The table below lists the surface energy and mean nearest-neighbour distance of 14 films with (11-20) faces that contain nitrogen. All values were calculated with PET-OMAD-S using UPET.

```
crystal,crystal structure,film,surface energy (J/m²),mean nearest-neighbour distance (Å)
In4As3N(11-20),R3m,10.2 Å,0.3,2.437
Y2ScInN4(11-20),R-3m,8.5 Å,2.2,2.211
Zr2Hf2CN3(11-20),R3m,8.1 Å,3.0,2.163
Ga3As2N(11-20),P3m1,3.7 Å,0.3,2.135
HfWN2(11-20),P-6m2,7.4 Å,2.4,2.105
NbMoN2(11-20),P-6m2,7.2 Å,2.4,2.092
NbN(11-20),WC type,4.4 Å,2.9,2.083
Mo2N(11-20),R-3m,7.3 Å,3.3,2.042
Ti2CN(11-20),R-3m,8.9 Å,3.5,2.038
ScGaN2(11-20),R-3m,9.3 Å,2.2,2.031
Ta2CN(11-20),P3m1,6.5 Å,1.8,1.991
InAlN2(11-20),R3m,8.3 Å,1.5,1.917
AlB3N4(11-20),P3m1,4.1 Å,1.6,1.524
BN(11-20),wurtzite,12.8 Å,2.5,1.520
```

Of all the crystals listed, In4As3N(11-20) has the largest mean nearest-neighbour distance, at 2.437 Å. The smallest mean nearest-neighbour distance belongs to BN(11-20), at 1.520 Å. Knowing the surface energy of a crystal here tells us little about its mean nearest-neighbour distance.